**Elastic constant C33 and density of crystals that contain bismuth**

The elastic constant C33 and density of 17 crystals that contain bismuth are shown below. They were computed with MACE 0.3.16 at the MACE-MPA-0+D3(BJ) level.

| crystal | structure | C33 (GPa) | density (g/cm³) |
|---|---|---|---|
| Si4BiSb3O14 | R-3m | 348.7 | 6.402 |
| CsZr2BiO6 | P4/mmm | 325.1 | 6.956 |
| LaAl2BiO6 | P-3m1 | 289.6 | 6.297 |
| Ga2BiN3 | P3m1 | 249.7 | 7.814 |
| LaScAlBiO6 | R3 | 206.6 | 7.004 |
| Li2NbBiO6 | R-3 | 196.7 | 5.889 |
| Lu2GaBiO6 | P-6m2 | 185.0 | 8.675 |
| LaSc2BiO6 | R3 | 117.2 | 6.462 |
| CaMg2Bi2 | P-3m1 | 68.2 | 5.755 |
| AlIn3Bi4 | P3m1 | 66.6 | 6.906 |
| BiPTe2 | P3m1 | 53.0 | 7.281 |
| AgBiPI | R3m | 52.5 | 7.550 |
| GeBiTe3 | P-31m | 43.9 | 6.817 |
| InBi3S6 | R3m | 43.7 | 6.224 |
| Bi2Se3 | R-3m | 40.5 | 7.689 |
| Bi3SbSe6 | R-3m | 39.9 | 7.306 |
| Bi3SbS6 | R-3m | 29.2 | 6.187 |

In this table, the elastic constant C33 and the density show no clear relation. The density ranges from 5.755 g/cm³ for CaMg2Bi2 to 8.675 g/cm³ for Lu2GaBiO6. The calculations say nothing about whether every crystal here can be made. Some have so far been described only on paper.